What follows is a table of Poisson's ratio and shear modulus for 14 crystals that contain oxygen, computed with MACE-MPA-0 in MACE 0.3.16. Some of the crystals listed exist only on paper, and calculations of this kind do not settle whether all of them can be made.

```
crystal,structure,Poisson's ratio,shear modulus (GPa)
Na2Ga2SiGe3O12,P1,0.2796,49.9
Ca8Bi3PO2,Amm2,0.2284,29.6
HfTiCd2O6,R3,0.3374,40.4
Ba2TaGaO6,Fm-3m,0.2720,78.3
HfNbO4,P-42_1m,0.3356,72.9
VO2,rutile,0.3214,85.2
TiVO4,P-42_1m,0.3057,86.1
Sc2AlInO6,P-6m2,0.3285,63.4
Cs3CuO,P6_3/mmc,0.2659,6.4
ZnCdSn4O10,Amm2,0.3478,44.3
NbAlO4,Pbcn,0.3084,91.4
Sc3PO7,R3m,0.3624,34.0
Bi4TeSeO4,C2/m,0.3587,26.7
VIn3O6,R3,0.3324,60.5
```

The highest Poisson's ratio in the table belongs to Sc3PO7 at 0.3624, and the lowest to Ca8Bi3PO2 at 0.2284. There's no obvious connection between Poisson's ratio and shear modulus in these numbers.